For 8 crystals that contain europium, volume per atom, formation energy and net spin moment per atom were calculated with PBE+U in VASP 6.6.1, and the table gives the results.

```
crystal              volume per atom (Å³)  formation energy (eV/atom)  net moment per atom (μB)
Eu5Au2Bi (I4/mcm)                   33.64                      −0.716                      4.61
EuCdGeSe4 (Ama2)                    28.78                      −1.155                      1.00
Eu5Ir3Pb2 (I2_13)                   28.23                      −0.306                      3.57
Eu2Pd5Ge4 (Cmce)                    20.30                      −0.681                      1.30
Eu2Y4Ga17Ag5 (C2/m)                 19.88                      −0.438                      0.00
EuCu5Sn (P6_3/mmc)                  16.61                      −0.164                      0.00
Li2EuNb2O7 (Cmcm)                   12.22                      −3.018                      0.00
EuCo4C4 (P4_2/nmc)                   9.44                       0.325                      0.00
```

Crystals with a larger volume per atom mostly have a larger net spin moment per atom as well. EuCdGeSe4 and Eu5Ir3Pb2 go against this tendency. The volume per atom of EuCdGeSe4 is 28.78 Å³ and that of Eu5Ir3Pb2 is 28.23 Å³, but the net spin moment per atom of EuCdGeSe4, 1.00 μB, is smaller than that of Eu5Ir3Pb2, 3.57 μB. With volume per atom 28.78 Å³ for EuCdGeSe4 and 28.23 Å³ for Eu5Ir3Pb2, the two are close, yet their net spin moments per atom differ clearly: 1.00 μB against 3.57 μB.